## Work function and density of states near the Fermi level, calculated for films that contain cadmium

For 14 films that contain cadmium, work function and density of states near the Fermi level were calculated with r2SCAN in VASP, and the table gives the results.

| crystal | crystal structure | film | work function (eV) | DOS within 0.2 eV of the Fermi level (states/eV per atom) |
|---|---|---|---|---|
| Cd3SeS2(11-20) | P-3m1 | 5.8 Å | 4.99 | 0.252 |
| CdIr4(10-11) | R-3m | 4.7 Å | 4.98 | 1.182 |
| CdO(110) | rock salt | 5.0 Å | 4.87 | 0.271 |
| Cd5HgO6(010) | C2/m | 15.0 Å | 4.85 | 0.143 |
| CdSnAs2(11-20) | R-3m | 8.0 Å | 4.79 | 0.417 |
| ZnCdPt2(110) | P4/mmm | 4.1 Å | 4.71 | 0.346 |
| CdSn2As2(11-20) | R-3m | 4.0 Å | 4.48 | 0.419 |
| CdAg(110) | CsCl type | 9.4 Å | 4.34 | 0.311 |
| ThCd2(11-20) | P6/mmm | 7.5 Å | 4.01 | 1.107 |
| ScCd3(0001) | P6_3/mmc | 12.0 Å | 3.92 | 0.511 |
| Cd3Os4Si3(100) | C2/m | 14.0 Å | 3.83 | 0.674 |
| Li2CdGe(110) | Heusler | 9.0 Å | 3.52 | 0.237 |
| CaCdPb(10-10) | P-62m | 13.3 Å | 3.09 | 0.318 |
| SrCd(110) | CsCl type | 16.9 Å | 2.88 | 0.831 |

In these data, density of states near the Fermi level does not follow work function in any clear way. Cd3SeS2(11-20) and CdIr4(10-11) match in work function (4.99 eV against 4.98 eV) but not in density of states near the Fermi level (0.252 states/eV per atom against 1.182 states/eV per atom).